# Table of lattice parameter c and lattice parameter b for crystals of space group P2_1 that contain nitrogen

The table lists the lattice parameter c and lattice parameter b of 10 crystals of space group P2_1 that contain nitrogen. All values were calculated with PET-OMat-S in UPET 0.3.1.

| crystal | c (Å) | b (Å) |
|---|---|---|
| Ga3AsPN | 6.43 | 6.05 |
| Al2GaSbN2 | 6.19 | 5.59 |
| Al2GaAsN2 | 5.95 | 5.53 |
| Al2GaPN2 | 5.86 | 5.47 |
| AlGaInN3 | 5.72 | 5.32 |
| HfNbNO3 | 5.34 | 5.13 |
| Mg2SiGeN4 | 6.59 | 5.11 |
| SiGeN2O | 5.42 | 5.03 |
| TiSiN2O | 5.71 | 5.00 |
| GaFe2N | 4.41 | 4.76 |

Ga3AsPN has the largest lattice parameter b in the table, at 6.05 Å. GaFe2N has the smallest lattice parameter b, at 4.76 Å. In most cases, a larger lattice parameter b goes with a larger lattice parameter c. There may be exceptions.

An exception is Al2GaAsN2. Its lattice parameter b is larger than that of Mg2SiGeN4, at 5.53 Å against 5.11 Å. Its lattice parameter c is smaller, though, at 5.95 Å against 6.59 Å. The 6 crystals that contain gallium have a mean lattice parameter b of 5.45 Å. For the rest, the mean is 5.07 Å.